# Surface energy and density of states near the Fermi level for a set of films that contain silicon

PBEsol calculations performed in VASP provide the surface energy and density of states near the Fermi level of the 13 films that contain silicon collected here.

| crystal | crystal structure | film | surface energy (J/m²) | DOS within 0.2 eV of the Fermi level (states/eV per atom) |
|---|---|---|---|---|
| TiTaSi2(010) | P-6m2 | 4.4 Å | 2.095 | 0.96 |
| TiVSi2(100) | Immm | 3.4 Å | 2.092 | 0.96 |
| V3Si4As2(001) | C222 | 6.4 Å | 2.109 | 0.86 |
| Ta2MoSi6(001) | C222 | 6.5 Å | 2.534 | 0.83 |
| ZrSi(001) | Pnma | 10.6 Å | 2.518 | 0.69 |
| YRu2Si2(100) | I4/mmm | 6.2 Å | 2.453 | 0.67 |
| Ta3SiGe5(001) | C2 | 13.4 Å | 1.979 | 0.63 |
| WMoSi2Ge2(100) | C2/m | 12.0 Å | 2.181 | 0.56 |
| CaNi2Si(10-10) | P6_3/mmc | 10.3 Å | 1.833 | 0.55 |
| Ni2Si(111) | antifluorite | 9.1 Å | 1.625 | 0.52 |
| PdPtSi(100) | I-4m2 | 12.1 Å | 1.472 | 0.31 |
| Si4Ge2SnC3(100) | I-4m2 | 6.9 Å | 1.245 | 0.22 |
| Si3C(100) | Pmn2_1 | 5.0 Å | 1.446 | 0.18 |

The 3 crystals that contain tantalum have a mean density of states near the Fermi level of 0.81 states/eV per atom, compared with 0.55 states/eV per atom for the others. A higher density of states near the Fermi level is, for most entries, accompanied by a higher surface energy. Compared with YRu2Si2(100), TiVSi2(100) combines a higher density of states near the Fermi level (0.96 states/eV per atom versus 0.67 states/eV per atom) with a lower surface energy (2.092 J/m² versus 2.453 J/m²), contrary to the tendency stated above. A further deviation concerns TiTaSi2(010). Its density of states near the Fermi level is higher than that of ZrSi(001) (0.96 states/eV per atom against 0.69 states/eV per atom), but its surface energy is nevertheless lower, at 2.095 J/m² compared with 2.518 J/m² for ZrSi(001).